Table of maximum atomic spin moment and formation energy for crystals of space group Cmm2 that contain oxygen

The table lists maximum atomic spin moment and formation energy for 12 crystals of space group Cmm2 that contain oxygen, calculated with PBE+U in VASP. The column for mean atomic mass is derived from the composition alone.

| crystal | mean atomic mass (u) | max. spin moment of an atom (μB) | formation energy (eV/atom) |
|---|---|---|---|
| SrGdAl3O7 | 36.5 | 6.8 | -3.56 |
| SrYV3O7 | 36.8 | 1.9 | -2.80 |
| BaYCr3O7 | 41.2 | 3.0 | -2.54 |
| BaYFe3O7 | 42.1 | 4.2 | -2.41 |
| CaLaFe3O7 | 38.2 | 4.2 | -2.41 |
| Ba2CaMn3O9 | 41.6 | 3.2 | -2.40 |
| HfCr4Pb5O15 | 66.5 | 2.9 | -1.99 |
| ZrCr4Sn5O15 | 45.3 | 2.9 | -1.98 |
| ZrCr4Pb5O15 | 63.0 | 2.9 | -1.98 |
| LiCr2SbO6 | 32.9 | 2.2 | -1.90 |
| HfMn4Pb5O15 | 67.0 | 3.4 | -1.88 |
| VFe2As3O12 | 32.2 | 4.3 | -1.77 |

The largest value of maximum atomic spin moment is found for SrGdAl3O7, the smallest for SrYV3O7. The two values are 6.8 μB and 1.9 μB. The values of mean atomic mass and maximum atomic spin moment in the table are not related in a clear way. Mean maximum atomic spin moment: 2.8 μB for the 5 crystals that contain chromium, 4.0 μB for the remaining crystals.